## Band gap on the k-point mesh and formation energy of crystals of four elements

Listed below are 16 crystals of four elements together with their band gap on the k-point mesh and formation energy. The values come from PBE+U calculations performed in VASP. Gaps under 0.1 eV are given as zero. Unlike the other columns, the mean atomic mass is obtained from the formula rather than from the calculations.

| crystal | mean atomic mass (u) | gap on the k-point mesh (eV) | formation energy (eV/atom) |
|---|---|---|---|
| CrGaHg4O7 (P6_3/mmc) | 79.70 | 0.00 | −1.083 |
| Ba2GdMoO6 (P-1) | 62.39 | 1.28 | −3.075 |
| HfTlFeF7 (Cmcm) | 57.17 | 4.15 | −3.318 |
| BaSr2Co2O6 (I4/mmm) | 47.86 | 0.95 | −2.302 |
| Cs2KCrF6 (Fm-3m) | 47.09 | 4.26 | −3.138 |
| HfV2SnO8 (I-42m) | 43.92 | 0.25 | −2.574 |
| CrCu2GeO5 (P4/nmm) | 36.86 | 0.00 | −1.506 |
| RbNaCrO3 (Cmcm) | 34.74 | 0.92 | −1.966 |
| LiNi2SnF9 (Cccm) | 31.85 | 2.64 | −2.563 |
| Cr3BTeO9 (P6_3) | 31.31 | 2.13 | −2.172 |
| BaLiMn2F11 (I4/mcm) | 30.87 | 2.51 | −2.928 |
| Li2MnInF7 (Imma) | 28.78 | 2.41 | −2.913 |
| KLi2Mn6O12 (P-3) | 27.36 | 0.00 | −1.996 |
| Li4CoRuO6 (C2) | 23.65 | 0.92 | −1.912 |
| Li2AlFeO4 (Pc) | 20.09 | 3.08 | −2.512 |
| Li8VO5F (P6_3) | 13.70 | 2.18 | −2.302 |

For the 11 entries that contain oxygen, the band gap on the k-point mesh averages 1.06 eV. The corresponding mean for the other entries is 3.19 eV. A larger band gap on the k-point mesh usually goes with a lower formation energy in this table. A case that does not fit is the comparison of Cr3BTeO9 (band gap on the k-point mesh 2.13 eV, formation energy −2.172 eV/atom) with HfV2SnO8 (band gap on the k-point mesh 0.25 eV, formation energy −2.574 eV/atom), where the larger band gap on the k-point mesh is accompanied by a higher formation energy. Likewise, Li2AlFeO4 has a larger band gap on the k-point mesh than Ba2GdMoO6 (3.08 eV and 1.28 eV, respectively), but a higher formation energy (−2.512 eV/atom and −3.075 eV/atom).